This entry records effective electron mass, mean nearest-neighbour distance, maximum zone-centre phonon frequency without LO shift and band gap for 6 crystals of space group R-3m. None of the values are measured: each comes from a PBE+D3 calculation in CP2K.

```
crystal  electron mass (mₑ)  mean nearest-neighbour distance (Å)  max. phonon at Γ, no LO shift (cm⁻¹)  band gap (eV)
LiAgH2                0.166                                 1.77                                1673.4           0.77
LiSbSe2               0.166                                 2.83                                 253.4           0.58
K4HgAs2               0.255                                 3.01                                 221.0           0.76
LiSbTe2               0.121                                 3.02                                 212.2           0.48
K4CdAs2               0.233                                 3.01                                 251.1           0.65
LiSbS2                0.266                                 2.71                                 294.2           0.98
```

For maximum zone-centre phonon frequency without LO shift, the extremes are LiAgH2 at 1673.4 cm⁻¹ and LiSbTe2 at 212.2 cm⁻¹, the former being the highest and the latter the lowest in the set. Taken across the table, the crystals with the higher maximum zone-centre phonon frequency without LO shift mostly show the smaller mean nearest-neighbour distance. LiSbS2 294.2 cm⁻¹, LiSbSe2 253.4 cm⁻¹, LiSbTe2 212.2 cm⁻¹: here one element moves down its group whilst the others stay fixed, and each step brings a fall in maximum zone-centre phonon frequency without LO shift.